**Crystals of space group C2/m: bulk modulus and shear modulus**

The table below lists the bulk modulus and shear modulus of 9 crystals of space group C2/m, calculated with SevenNet-l3i5 in SevenNet 0.13.0.

```
crystal    bulk modulus (GPa)  shear modulus (GPa)
TaAsO                      81                19.79
IrGe                      194                46.85
Zr4HfN5                   244               122.28
Zn2Cd5O7                  132                42.13
YGaO3                     128                51.36
TaGa6W                    139                19.29
Hf7NbN8                   272               108.99
ZrO2                      155                42.81
Zr2Nb2ReW                 193                42.99
```

The crystals Zr4HfN5 and TaGa6W mark the two ends of the range in shear modulus, with 122.28 GPa and 19.29 GPa, respectively. The shear modulus and the bulk modulus show a broad tendency to go together. Crystals with a higher shear modulus mostly also have a higher bulk modulus. Against this tendency, YGaO3 has a higher shear modulus than ZrO2 (51.36 GPa and 42.81 GPa) but a lower bulk modulus (128 GPa and 155 GPa).